### Band gap and net spin moment per atom of crystals that contain gadolinium

The band gap and net spin moment per atom of 9 crystals that contain gadolinium follow. They were calculated with VASP, using HSE06. Structures: relaxed first with PBEsol, a separate method. Unlike the other columns, the mean atomic mass follows from the formula.

```
crystal           structure  band gap (eV)  mean atomic mass (u)  net moment per atom (μB)
Gd2Se2O                Pnma            2.3                  97.7                       2.8
Gd4BiSbN4            P4/mmm            0.0                 101.6                       2.4
KGdS2                  R-3m            3.1                  65.1                       1.8
Gd3InN                Pm-3m            0.0                 120.1                       4.3
GdNbS4                 C2/c            0.7                  63.1                       1.2
GdInO3                P-3m1            2.8                  64.0                       1.4
GdGaO3     cubic perovskite            4.0                  55.0                       1.4
Gd2TeO2              I4/mmm            1.8                  94.8                       2.8
Gd2O3                P6/mmm            3.0                  72.5                       2.8
```

Gd3InN has the largest net spin moment per atom in the table, 4.3 μB. GdNbS4 has the smallest net spin moment per atom, 1.2 μB. As a rule, the net spin moment per atom is larger where the mean atomic mass is higher. The rule is not strict. Compare Gd4BiSbN4 and Gd2TeO2. The mean atomic mass of Gd4BiSbN4 is higher: 101.6 u against 94.8 u. But its net spin moment per atom is smaller: 2.4 μB against 2.8 μB.